Band gaps for a set of crystals of space group P3m1

The table below lists the band gaps of 17 crystals of space group P3m1, calculated with HSEsol in VASP. All geometries come from an earlier relaxation with PBE+D3(BJ). Mean atomic mass in the table comes from the chemical formula, not from the calculations.

| crystal | mean atomic mass (u) | band gap (eV) |
|---|---|---|
| LaCuBi2Se5 | 112.81 | 0.59 |
| Pt3Se5S | 112.46 | 0.00 |
| HfPI | 112.12 | 2.15 |
| CuBiSbCl | 107.43 | 0.93 |
| W3MoSe4S4 | 90.97 | 1.22 |
| ZrPbN2 | 81.61 | 1.53 |
| Ga2In2Se3S | 79.76 | 1.28 |
| AlGa3Te2SeS | 75.30 | 1.17 |
| Al2Ga2Te2SeS | 69.96 | 1.35 |
| Ga3InSe2S2 | 68.26 | 1.72 |
| TiMoSe2S2 | 60.98 | 0.00 |
| Zr2SeS3 | 59.60 | 1.02 |
| TiSeS | 52.97 | 0.00 |
| Zn2PCl | 49.30 | 0.30 |
| LiScS2 | 29.00 | 1.53 |
| AlBN2 | 16.45 | 2.85 |
| AlB5PN5 | 15.17 | 0.00 |

Band gap and mean atomic mass do not appear to be related in any clear way here.